Calculated values of mean nearest-neighbour distance and surface energy follow for 12 films with (0001) faces. Method: PBE. Program: VASP.

| crystal | crystal structure | film | mean nearest-neighbour distance (Å) | surface energy (J/m²) |
|---|---|---|---|---|
| LiMg2(0001) | P6_3/mmc | 15.1 Å | 3.09 | 0.7 |
| Zr(0001) | P6/mmm | 8.4 Å | 2.99 | 2.0 |
| Ag(0001) | hcp | 14.5 Å | 2.92 | 0.7 |
| HfPd3(0001) | P6_3/mmc | 16.3 Å | 2.76 | 1.5 |
| GdCl3(0001) | P6_3/m | 6.1 Å | 2.72 | 0.4 |
| Mn3Sn(0001) | P6_3/mmc | 6.5 Å | 2.70 | 1.5 |
| Ti(0001) | P6/mmm | 4.7 Å | 2.60 | 2.5 |
| NiRe3(0001) | P6_3/mmc | 8.7 Å | 2.59 | 2.8 |
| Li2AgP(0001) | P6_3/mmc | 7.7 Å | 2.52 | 0.4 |
| Ni(0001) | hcp | 12.3 Å | 2.47 | 1.8 |
| Y2O3(0001) | R-3c | 7.6 Å | 2.16 | 1.3 |
| In2O3(0001) | R-3c | 4.9 Å | 2.05 | 1.1 |

Of the crystals listed, LiMg2(0001) has the largest mean nearest-neighbour distance (3.09 Å). The smallest belongs to In2O3(0001) (2.05 Å). The surface energy and the mean nearest-neighbour distance appear unrelated across this table.